On the band gaps of crystals that contain oxygen

Collected below are the band gaps of 14 crystals that contain oxygen, obtained from PBE+D3(BJ) calculations carried out with the unnamed plane-wave code. Strictly speaking, the mean atomic mass is not an outcome of the calculations but a consequence of the composition given by the formula. With PBE+D3(BJ), calculated band gaps usually fall below the measured values.

| crystal | structure | mean atomic mass (u) | band gap (eV) |
|---|---|---|---|
| SnO | CsCl type | 67.4 | 0.00 |
| B2O | P-3m1 | 12.5 | 0.00 |
| Ta4O | P4/mmm | 148.0 | 0.00 |
| CdIn2O4 | Fd-3m | 58.0 | 1.00 |
| GeO2 | rutile | 34.9 | 1.41 |
| BiVO4 | I4_1/a | 54.0 | 2.15 |
| TiO2 | Pbcn | 26.6 | 2.67 |
| SrO | NiAs type | 51.8 | 3.13 |
| Al2O3 | Pmm2 | 20.4 | 3.80 |
| ZrSiO4 | I4_1/amd | 30.6 | 4.68 |
| SiO2 | Fd-3m | 20.0 | 5.40 |
| H4CO | P2_12_12_1 | 5.3 | 5.61 |
| SiO2 | P-3m1 | 20.0 | 6.19 |
| BeO | wurtzite | 12.5 | 7.70 |

A mean band gap of 5.42 eV holds for the 3 crystals that contain silicon, and one of 2.50 eV for all other entries. Broadly speaking, mean atomic mass and band gap move in opposite directions: the crystals whose mean atomic mass is higher mostly show a smaller band gap. A comparison of SrO with B2O runs the other way. With 51.8 u against 12.5 u, the mean atomic mass of SrO is higher, while its band gap, 3.13 eV against 0.00 eV, is larger.